### Table: density, bulk modulus and elastic constant C44 of crystals of space group P4/mmm

Calculations with SevenNet-l3i5 in SevenNet gave the density, bulk modulus and elastic constant C44 listed here. The table holds 9 crystals of space group P4/mmm.

| crystal | density (g/cm³) | bulk modulus (GPa) | C44 (GPa) |
|---|---|---|---|
| Ni5Pd2Pt | 11.344 | 186.13 | 91.4 |
| Fe3Pd2 | 9.364 | 196.60 | 59.0 |
| V2MnRu | 8.311 | 303.89 | 66.1 |
| SnPbSeO2 | 7.698 | 80.84 | 17.4 |
| NaYPb2O6 | 6.894 | 113.98 | 30.0 |
| CsLaBi2O7 | 6.669 | 57.61 | 11.7 |
| CaNb2PbO6 | 6.452 | 162.44 | 32.4 |
| Al4Fe2CoRh | 6.426 | 209.23 | 120.2 |
| Mg4SiGe | 2.528 | 56.45 | 24.4 |

Crystals with a higher bulk modulus mostly have a higher elastic constant C44 as well. The tendency does not hold for Fe3Pd2 and Ni5Pd2Pt. The bulk modulus is 196.60 GPa for Fe3Pd2 and 186.13 GPa for Ni5Pd2Pt. The elastic constant C44 is 59.0 GPa for Fe3Pd2 and 91.4 GPa for Ni5Pd2Pt, so lower for Fe3Pd2. The highest elastic constant C44 in the table belongs to Al4Fe2CoRh. The lowest belongs to CsLaBi2O7.